We calculated the bulk modulus and Debye temperature of 8 crystals that contain tin with r2SCAN. The runs were done in GPAW. The table shows the results. The mean atomic mass is not a calculated result. It follows from the formula.

| crystal | structure | bulk modulus (GPa) | elastic Debye temperature (K) | mean atomic mass (u) |
|---|---|---|---|---|
| Si5Ge2Sn | Amm2 | 81.81 | 454.21 | 50.5 |
| Ga2CdSnAs4 | I-42m | 63.90 | 283.06 | 83.8 |
| SiSn | P-6m2 | 63.31 | 334.50 | 73.4 |
| Sn4Se3S | Pm-3m | 56.53 | 257.53 | 93.0 |
| GeSn | Pmma | 54.06 | 266.04 | 95.7 |
| CaSn3Se4 | Pm-3m | 52.76 | 258.97 | 89.0 |
| SnBi | rock salt | 51.90 | 182.60 | 163.8 |
| SnTe | NiAs type | 39.53 | 188.82 | 123.2 |

The largest value of the bulk modulus is 81.81 GPa, for Si5Ge2Sn. The smallest is 39.53 GPa, for SnTe. The bulk modulus and the Debye temperature tend to rise together. A higher bulk modulus mostly goes with a higher Debye temperature. The tendency does not hold for Ga2CdSnAs4 and SiSn. The bulk modulus of Ga2CdSnAs4 is higher (63.90 GPa, against 63.31 GPa for SiSn). Its Debye temperature is lower (283.06 K, against 334.50 K).